The following density and Young's modulus values were obtained from UPET calculations with PET-OMAD-S. The set comprised 12 crystals that contain nitrogen.

| crystal | density (g/cm³) | Young's modulus (GPa) |
|---|---|---|
| ZrSnN2 (Ima2) | 5.83 | 69 |
| Ca2BrN (R-3m) | 3.65 | 95 |
| AlGaIn3N5 (Cm) | 6.28 | 173 |
| Zr8Te3SeN8 (Imm2) | 6.76 | 177 |
| LiTi2N3 (Cmcm) | 3.65 | 184 |
| TiNbN (Pmn2_1) | 6.82 | 258 |
| ZrTiN (Cmmm) | 6.13 | 291 |
| Sc4GaInN6 (Cm) | 5.58 | 293 |
| Sc3GaN4 (Cmmm) | 5.03 | 326 |
| Sc8AlInN10 (P2/m) | 4.84 | 342 |
| Sc3GaN4 (Pm-3m) | 5.01 | 362 |
| Nb5C2N3 (Immm) | 8.19 | 386 |

The Young's modulus was highest for Nb5C2N3 (386 GPa) and lowest for ZrSnN2 (69 GPa). No clear relation between the density and the Young's modulus was found in this table. A mean Young's modulus of 331 GPa was found for the 4 crystals that contain scandium, compared with 204 GPa for the remainder.